Calculated quantities: bulk modulus, longitudinal speed of sound, formation energy and heat capacity at 300 K. Set: 16 crystals that contain phosphorus. Method: PBEsol. Program: VASP.

```
crystal           bulk modulus (GPa)  longitudinal speed of sound (km/s)  formation energy (eV/atom)  isobaric heat capacity at 300 K (J/(K·mol of atoms))
In2BSb2P (I-4m2)                63.5                               4.276                        0.21                                                    23
GaTlAsP (R3m)                   60.8                               4.045                       -0.05                                                    23
In4Sb3P (P-43m)                 47.5                               3.735                       -0.08                                                    24
Al4Sb3P (R3m)                   58.7                               5.077                       -0.17                                                    22
Mo3PC2 (R32)                   305.7                               8.223                       -0.19                                                    19
Al3Sb2P (Imm2)                  62.5                               5.310                       -0.23                                                    22
Ga3P2N (P3m1)                   98.9                               6.046                       -0.25                                                    21
B4P3N (Cm)                     190.8                              11.458                       -0.31                                                    14
Ga4PN3 (P-43m)                 146.6                               6.832                       -0.36                                                    20
K2AuP (Cmcm)                    25.1                               2.949                       -0.47                                                    25
Al4AsP3 (P3m1)                  83.0                               7.165                       -0.53                                                    21
Y4Sb3P (Pm-3m)                  69.7                               4.663                       -1.24                                                    24
La4PTe3 (Pm-3m)                 66.3                               4.101                       -1.55                                                    25
YScP2O8 (I-4m2)                153.2                               7.870                       -3.08                                                    17
Lu2VPO8 (I-4m2)                149.6                               6.021                       -3.08                                                    18
YPO4 (I4_1/amd)                146.8                               7.353                       -3.16                                                    17
```

A higher heat capacity at 300 K is mostly accompanied by a lower longitudinal speed of sound. The tendency does not hold for Al4AsP3 compared with Lu2VPO8. Although the heat capacity at 300 K of Al4AsP3 is higher (21 J/(K·mol of atoms) against 18 J/(K·mol of atoms)), its longitudinal speed of sound, 7.165 km/s, is higher than the 6.021 km/s of Lu2VPO8. Mo3PC2 and YPO4 also run counter to the tendency. Of the two, Mo3PC2 has the higher heat capacity at 300 K (19 J/(K·mol of atoms) versus 17 J/(K·mol of atoms)), while its longitudinal speed of sound is higher (8.223 km/s versus 7.353 km/s).